For 9 crystals of space group P4mm that contain oxygen, the table gives the minimum direct gap and lattice parameter a. These are calculated values, obtained with r2SCAN+D3(BJ) in VASP.

```
crystal,minimum direct gap (eV),a (Å)
CdSnO2,1.228,3.8861
MgSn3O4,2.012,3.8228
MgSnO3,2.051,3.7185
SnPbO2,2.075,3.8651
MgHfO3,2.966,3.9530
Bi2BrClO2,3.092,3.9063
MgZrO3,3.160,3.9264
MgGeO3,3.329,3.4659
MgTiO3,3.695,3.6846
```

The minimum direct gap does not appear to depend in any clear way on the lattice parameter a for these crystals. The minimum direct gap spans a range from 1.228 eV for CdSnO2 up to 3.695 eV for MgTiO3, which mark the smallest and largest values in the set.